Results for minimum direct gaps of crystals that contain zinc

This table contains 16 crystals that contain zinc. Their minimum direct gaps were computed in VASP 6.6.1 with HSE06+D3(BJ). The structures used here had been relaxed beforehand with PBEsol. The mean atomic mass is included for reference and follows from the formula rather than from the calculations.

| crystal | minimum direct gap (eV) | mean atomic mass (u) |
|---|---|---|
| CdZnS2 (P3m1) | 2.577 | 60 |
| MgZnO2 (P3m1) | 3.499 | 30 |
| MgZn3SeS3 (Cm) | 3.198 | 49 |
| ZnO (wurtzite) | 2.511 | 41 |
| Zn5HgS6 (P3m1) | 2.077 | 60 |
| ZnHgSe2 (P3m1) | 0.818 | 106 |
| MgZnSeS (P3m1) | 2.949 | 50 |
| ZnGeCS (Pmm2) | 1.796 | 46 |
| ZnSnAs2 (I-42d) | 0.730 | 83 |
| MgZnCd2O4 (Amm2) | 1.910 | 47 |
| ZnCd4Se2S3 (Imm2) | 1.824 | 77 |
| ZnCdO2 (P3m1) | 1.465 | 52 |
| Zn2SeS (P3m1) | 2.744 | 60 |
| Zn2Be2SeS3 (P3m1) | 4.184 | 40 |
| Zn3HgSe4 (Pm) | 1.583 | 89 |
| Zn5PbS6 (P3m1) | 1.845 | 61 |

Where the minimum direct gap is larger, the mean atomic mass is mostly lower. This tendency is not followed by CdZnS2 and ZnGeCS. Although CdZnS2 has the larger minimum direct gap (2.577 eV, compared with 1.796 eV for ZnGeCS), its mean atomic mass of 60 u is higher than the 46 u of ZnGeCS. Zn2SeS and MgZnCd2O4 also depart from the tendency. Although a larger minimum direct gap is obtained for Zn2SeS (2.744 eV, compared with 1.910 eV for MgZnCd2O4), its mean atomic mass of 60 u is higher than the 47 u found for MgZnCd2O4. The largest minimum direct gap in the table is found for Zn2Be2SeS3 (4.184 eV), the smallest for ZnSnAs2 (0.730 eV). For the 3 entries that contain mercury, the mean minimum direct gap comes to 1.493 eV. The other entries give a mean of 2.402 eV.